**The elastic constant C33 and volume per atom of crystals that contain zinc**

Calculations with PBEsol in the unnamed code give the elastic constant C33 and volume per atom of the 14 crystals that contain zinc collected in the table.

```json
[
  {"crystal": "K2ZnCdP2", "structure": "P-6m2", "C33 (GPa)": 39.7, "volume per atom (Å³)": 25.60},
  {"crystal": "NaZnGe", "structure": "P4/nmm", "C33 (GPa)": 51.6, "volume per atom (Å³)": 19.87},
  {"crystal": "ZnCu2GeTe4", "structure": "I-42m", "C33 (GPa)": 75.9, "volume per atom (Å³)": 26.59},
  {"crystal": "Mg2Zn2Te3Se", "structure": "R3m", "C33 (GPa)": 81.0, "volume per atom (Å³)": 28.98},
  {"crystal": "Zn5Cd2Te6S", "structure": "R3m", "C33 (GPa)": 93.0, "volume per atom (Å³)": 28.31},
  {"crystal": "ZnCd3SeS3", "structure": "R3m", "C33 (GPa)": 101.6, "volume per atom (Å³)": 24.01},
  {"crystal": "ScZnAsSe", "structure": "R3m", "C33 (GPa)": 106.6, "volume per atom (Å³)": 25.03},
  {"crystal": "Zn5Te2Se3", "structure": "R3m", "C33 (GPa)": 106.8, "volume per atom (Å³)": 24.55},
  {"crystal": "MgZnCd2S4", "structure": "P3m1", "C33 (GPa)": 107.1, "volume per atom (Å³)": 22.76},
  {"crystal": "ZnHgSeS", "structure": "R3m", "C33 (GPa)": 107.9, "volume per atom (Å³)": 23.77},
  {"crystal": "Zn5CdSe2S4", "structure": "P3m1", "C33 (GPa)": 130.8, "volume per atom (Å³)": 21.10},
  {"crystal": "MgZnCd2O4", "structure": "P-4m2", "C33 (GPa)": 140.7, "volume per atom (Å³)": 13.81},
  {"crystal": "ZnNiSn2", "structure": "P-3m1", "C33 (GPa)": 161.4, "volume per atom (Å³)": 18.67},
  {"crystal": "HfZnGa2N4", "structure": "I-42m", "C33 (GPa)": 252.9, "volume per atom (Å³)": 12.29}
]
```

Looking down the column for volume per atom, we find the largest value for Mg2Zn2Te3Se (28.98 Å³) and the smallest for HfZnGa2N4 (12.29 Å³). There is a tendency for elastic constant C33 and volume per atom to run in opposite directions: a higher elastic constant C33 generally comes with a smaller volume per atom. Not every pair fits, however. For ScZnAsSe and NaZnGe the elastic constant C33 is 106.6 GPa and 51.6 GPa, and the volume per atom is 25.03 Å³ and 19.87 Å³, so the higher elastic constant C33 here goes with the larger volume per atom. If we separate the 4 crystals that contain tellurium from the rest, we find a mean volume per atom of 27.11 Å³ for them and of 20.69 Å³ for the others.